Computed band gaps in a set of crystals of four elements

Calculations with PBEsol+D3(BJ) in PySCF gave the band gaps of 9 crystals of four elements, which are collected in the table. The structures used were those relaxed previously with r2SCAN, a separate method. The column for mean atomic mass is obtained from the formula of each crystal and not from the calculations.

```
crystal             band gap (eV)  mean atomic mass (u)
Sr2SiGeO6 (Fm-3m)           1.148                  37.2
Ba2SiGeO6 (Fm-3m)           0.000                  47.1
AlGaInP3 (P3m1)             1.016                  50.7
SrBiAsO6 (P312)             1.806                  51.9
AlTlPN (Pmc2_1)             0.000                  69.1
AlGaInSb3 (P3m1)            0.000                  96.1
CsGeI2Br (P4/mmm)           0.213                 107.8
CsPbI2Br (P4/mmm)           1.072                 134.8
Pb5TeSe2S2 (I-4m2)          0.167                 138.6
```

The mean atomic mass does not follow the band gap in any evident way here. Of the crystals listed, 3 contain oxygen. Their mean band gap is 0.985 eV, while that of the others is 0.411 eV. Band gaps calculated with PBEsol+D3(BJ) are usually smaller than measured ones.